For 18 crystals of space group Cm that contain arsenic, we calculated the volume per atom and density with PET-MAD-S 1.6, using UPET 0.3.1. The results are collected in the table. The mean atomic mass follows from the formula of each crystal, so it is not a calculated result.

\begin{tabular}{lrrr}
\hline
crystal & mean atomic mass (u) & volume per atom (Å³) & density (g/cm³) \\
\hline
Al3Ga3Bi2Sb3As & 95.7 & 28.93 & 5.49 \\
Ga5Sb4As & 91.1 & 27.69 & 5.46 \\
AlGaIn4As6 & 83.8 & 26.46 & 5.26 \\
Al5In2Sb6As & 83.6 & 29.87 & 4.65 \\
AlGaIn3As5 & 81.6 & 26.07 & 5.20 \\
Ge4As2IBr & 80.9 & 24.99 & 5.38 \\
GaIn5As3P3 & 80.1 & 26.11 & 5.10 \\
Al3GaSb3As & 73.9 & 27.68 & 4.43 \\
Ga2In4As3N3 & 72.1 & 19.51 & 6.14 \\
Al6Sb5As & 70.5 & 28.36 & 4.13 \\
In4B2As3P3 & 66.5 & 21.35 & 5.18 \\
Al7GaSb4As4 & 65.3 & 26.07 & 4.16 \\
AlGa3As3P & 61.5 & 22.20 & 4.60 \\
Ga6As3P2N & 59.9 & 19.78 & 5.03 \\
Al2InAsP2 & 50.9 & 22.91 & 3.69 \\
Al5Ga3As4P4 & 48.0 & 22.09 & 3.61 \\
Al3Ga3As2P4 & 47.0 & 21.19 & 3.68 \\
Al4As3F3 & 39.0 & 17.98 & 3.60 \\
\hline
\end{tabular}

With 29.87 Å³, the volume per atom of Al5In2Sb6As is the largest in this table. The volume per atom of Al4As3F3, 17.98 Å³, is the smallest. On the whole, the volume per atom rises with the mean atomic mass: where the mean atomic mass is higher, the volume per atom is mostly larger too. Ga2In4As3N3 and Al2InAsP2 go against this tendency. The mean atomic mass is 72.1 u for Ga2In4As3N3 and 50.9 u for Al2InAsP2, so it is higher for Ga2In4As3N3, but the volume per atom of Ga2In4As3N3 is smaller: 19.51 Å³ compared with 22.91 Å³. On average, the volume per atom is 28.10 Å³ for the 6 crystals that contain antimony. For the remaining crystals it is 22.55 Å³.